Calculations with G0W0@PBE, carried out in ABINIT 10.8.3, provided the band gaps of the 7 crystals that contain arsenic given in the table. Prior to these calculations, all structures had been relaxed with r2SCAN. The column for the mean atomic mass contains no calculated results, since this quantity is determined by the formula.

```
crystal       structure  mean atomic mass (u)  band gap (eV)
KSnAs            P6_3mc                    78          0.547
GaInAsP            Pmm2                    73          0.726
GaAs           wurtzite                    72          0.933
ScNiAs     half-Heusler                    60          0.964
AlGa2As2P          P3m1                    58          1.599
BAs            wurtzite                    43          1.745
Li3As             Fm-3m                    24          1.936
```

Sorting the table by band gap gives the same sequence of crystals as sorting it by mean atomic mass, but in reverse. Of the crystals listed, Li3As has the largest band gap (1.936 eV) and KSnAs the smallest band gap (0.547 eV).